## Maximum atomic spin moment and change in volume per atom of titanium-doped crystals

The table below lists maximum atomic spin moment and change in volume per atom for 20 titanium-doped crystals, calculated with PBEsol in the unnamed plane-wave code.

\begin{tabular}{lrrrr}
\hline
crystal & crystal structure & defect & max. spin moment of an atom (μB) & change in volume (\%) \\
\hline
MgO & rock salt & Ti-doped, cell of 54 atoms & 1.319 & 0.63 \\
CrIr3 & Cu3Au type & Ti-doped, cell of 32 atoms & 1.663 & 0.56 \\
AlBiO3 & R3c & Ti-doped, cell of 40 atoms & 0.719 & -1.38 \\
Sc2O3 & C2/m & Ti-doped, cell of 45 atoms & 0.541 & -0.57 \\
SrMoO4 & I4\_1/a & Ti-doped, cell of 24 atoms & 0.390 & -0.08 \\
MnNi3 & Cu3Au type & Ti-doped, cell of 32 atoms & 3.136 & 0.70 \\
Zn2AlCuS4 & I-42m & Ti-doped, cell of 40 atoms & 0.744 & 0.46 \\
K3TaO8 & I-42m & Ti-doped, cell of 48 atoms & 0.103 & -0.49 \\
Ca2VO3 & C2/m & Ti-doped, cell of 48 atoms & 2.072 & 0.10 \\
GaP & wurtzite & Ti-doped, cell of 36 atoms & 0.643 & 0.69 \\
ScTe & NiAs type & Ti-doped, +1\% biaxial strain in the (0001) plane, cell of 36 atoms & 1.040 & -0.42 \\
SrBi2O6 & P-31m & Ti-doped, cell of 27 atoms & 0.143 & -2.44 \\
InAs & zinc blende & Ti-doped, cell of 32 atoms & 0.690 & -0.88 \\
Ga2Te3 & I4\_1md & Ti-doped, cell of 30 atoms & 0.758 & -0.25 \\
GaIn3P4 & Amm2 & Ti-doped, cell of 32 atoms & 0.553 & -0.86 \\
Mn6AlCuC2 & P4/mmm & Ti-doped, cell of 40 atoms & 2.381 & 0.79 \\
CdSiP2 & I-42d & Ti-doped, cell of 40 atoms & 1.133 & -0.46 \\
ZnTe & zinc blende & Ti-doped, cell of 32 atoms & 1.488 & 0.98 \\
MnNiF6 & R-3 & Ti-doped, cell of 32 atoms & 2.592 & 2.46 \\
Al4Bi2O9 & Pbam & Ti-doped, cell of 30 atoms & 0.567 & -1.22 \\
\hline
\end{tabular}

The table shows a tendency for change in volume per atom to be larger where maximum atomic spin moment is larger. The tendency does not hold for Ti-doped AlBiO3 and Ti-doped SrMoO4. With maximum atomic spin moment values of 0.719 μB and 0.390 μB, the change in volume per atom of Ti-doped AlBiO3 is smaller: −1.38 % against −0.08 %.